## Calculated minimum direct gaps in crystals that contain strontium

Calculations with SCAN in VASP gave minimum direct gaps for 8 crystals that contain strontium. The table collects the results. The structures used here come from an earlier relaxation with PBEsol. The mean atomic mass is not a calculated result. It follows from the formula.

```
crystal            structure  minimum direct gap (eV)  mean atomic mass (u)
Ba2SrHf3O9            P4/mmm                      4.4                 69.45
SrHfO3      cubic perovskite                      4.6                 62.82
Ba2SrSn3O9              Cmmm                      1.9                 57.49
Sr2ZrHfO6               Pmm2                      4.4                 54.09
Ba2SrZr3O9              Pmm2                      4.0                 52.00
Sr2HfTiO6               I4/m                      3.3                 49.76
SrTi2PbO6              I-42m                      2.4                 48.65
Sr2NbGaO6             P4/mmm                      1.8                 43.39
```

The minimum direct gap is largest for SrHfO3 (4.6 eV). It is smallest for Sr2NbGaO6 (1.8 eV). In most pairs of crystals, the one with the higher mean atomic mass also has the larger minimum direct gap. One exception is Ba2SrSn3O9. Its mean atomic mass of 57.49 u exceeds the 52.00 u of Ba2SrZr3O9. Its minimum direct gap, 1.9 eV, is nevertheless smaller than the 4.0 eV of Ba2SrZr3O9. In the table, 4 crystals contain hafnium. Their mean minimum direct gap is 4.2 eV, against 2.5 eV for the rest.